For 7 crystals that contain molybdenum, the table gives the density of states near the Fermi level and Fermi velocity as calculated with LDA in Quantum ESPRESSO. Before these calculations, the structures were relaxed with r2SCAN. The column of mean atomic mass is derived from the formula and is not a result of the calculations.

| crystal | DOS within 0.2 eV of the Fermi level (states/eV per atom) | mean Fermi velocity (×10⁵ m/s) | mean atomic mass (u) |
|---|---|---|---|
| AlMoN2 (P-3m1) | 0.288 | 6.2 | 37.7 |
| NbMoN2 (P-3m1) | 0.400 | 6.0 | 54.2 |
| MoB (Cmcm) | 0.462 | 5.6 | 53.4 |
| NbMoN2 (R-3m) | 0.680 | 5.2 | 54.2 |
| TiMoN2 (R-3m) | 0.555 | 5.2 | 43.0 |
| TiMo (Cmmm) | 1.182 | 4.5 | 71.9 |
| CrMoN2 (P-3m1) | 0.675 | 4.4 | 44.0 |

The Fermi velocity tends to fall as the density of states near the Fermi level rises. NbMoN2 (R-3m) and CrMoN2 run against this tendency. NbMoN2 (R-3m) has the higher density of states near the Fermi level, 0.680 states/eV per atom against 0.675 states/eV per atom, but its Fermi velocity, 5.2 ×10⁵ m/s, is higher than the 4.4 ×10⁵ m/s of CrMoN2. The highest density of states near the Fermi level belongs to TiMo (1.182 states/eV per atom), the lowest density of states near the Fermi level to AlMoN2 (0.288 states/eV per atom).